Crystals of three elements, calculated mean nearest-neighbour distance and maximum zone-centre phonon frequency without LO shift

Calculated values (MACE-MPA-0, MACE) of the mean nearest-neighbour distance and maximum zone-centre phonon frequency without LO shift are tabulated for 19 crystals of three elements. Unlike the other columns, the mean atomic mass is fixed by the formula.

```
crystal             mean nearest-neighbour distance (Å)  mean atomic mass (u)  max. phonon at Γ, no LO shift (cm⁻¹)
GeSn3Pb4 (Cm)                                     2.810                 157.2                                167.57
Zr5Bi3P (P6_3/mcm)                                2.856                 123.8                                327.44
CoAg2Sn (Pm)                                      2.672                  98.3                                177.23
TaNbSe5 (Pmm2)                                    2.479                  95.5                                218.26
Hf4TaC5 (I4/mmm)                                  2.279                  95.5                                638.71
Cu3Ag3Sn2 (Pmm2)                                  2.783                  94.0                                165.41
In2TeN (Imma)                                     2.458                  92.8                                457.44
Sr4Sb2O (I4/mmm)                                  2.862                  87.1                                257.61
HfCoB (P-62m)                                     2.324                  82.7                                477.86
Sn6SeS5 (P-3m1)                                   2.939                  79.3                                232.04
WMo2N3 (Cmc2_1)                                   2.166                  69.6                                631.54
Ti2Pb3O7 (I4/mmm)                                 2.153                  69.1                                628.55
TiTaB2 (P4/mmm)                                   2.275                  62.6                                566.36
Zr3Nb3C4 (P3m1)                                   2.221                  60.0                                548.82
Mn2AsCl (P-6m2)                                   2.614                  55.1                                222.91
Sr3Ga2O6 (I4/mmm)                                 2.097                  45.3                                606.82
Cd2SiO4 (I4/mmm)                                  1.956                  45.3                                728.54
MoSiC2 (R3m)                                      1.928                  37.0                                659.54
NaAlH4 (P4_2/nmc)                                 1.772                   9.0                               1796.10
```

A higher maximum zone-centre phonon frequency without LO shift tends to go with a smaller mean nearest-neighbour distance, though not in every case. An exception is Zr5Bi3P: its maximum zone-centre phonon frequency without LO shift is higher than that of TaNbSe5 (327.44 cm⁻¹ against 218.26 cm⁻¹), yet its mean nearest-neighbour distance is larger (2.856 Å against 2.479 Å). A further exception is found for Sr4Sb2O and CoAg2Sn: Sr4Sb2O has the higher maximum zone-centre phonon frequency without LO shift (257.61 cm⁻¹ against 177.23 cm⁻¹), yet its mean nearest-neighbour distance is larger than that of CoAg2Sn (2.862 Å against 2.672 Å). Split by whether they contain tin, the crystals give mean maximum zone-centre phonon frequencies without LO shift of 185.56 cm⁻¹ (4 crystals) and 584.43 cm⁻¹ (the rest). The maximum zone-centre phonon frequency without LO shift of NaAlH4, 1796.10 cm⁻¹, is the highest maximum zone-centre phonon frequency without LO shift in the table. At the other end stands Cu3Ag3Sn2 with 165.41 cm⁻¹.